This table contains calculated values of the volume per atom and band gap for 13 crystals that contain oxygen. The calculations were made with PBEsol in the unnamed code. The mean atomic mass column follows directly from the formula, not from the calculations.

```
crystal	structure	mean atomic mass (u)	volume per atom (Å³)	band gap (eV)
Ca4Bi2O	I4/mmm	84.9	25.8	0.73
SnSiO4	P-6m2	35.1	22.4	2.78
Y4SO5	P2_12_12	46.8	15.3	2.97
LaYSiGeO7	P1	40.0	14.1	4.33
Zr3Ti2Pb5O15	Cm	65.8	13.6	2.68
Nb2SnPb3O9	P4/mmm	71.3	13.3	0.00
ZnO	zinc blende	40.7	11.8	0.60
Sr2RuGeO6	I4/m	44.5	11.5	0.00
Lu3Si5N9O	Pbcm	44.9	11.5	2.67
NaCuH2O2	C2	20.1	10.9	1.95
SnCO4	P2	32.5	10.6	1.78
VO2	Pbca	27.6	10.0	0.00
ZnSiO3	R3c	28.3	8.4	3.72
```

Sorting by the band gap does not bring the volume per atom into any recognisable order. For the 4 crystals that contain silicon, the band gap averages 3.38 eV. The remaining crystals average 1.19 eV.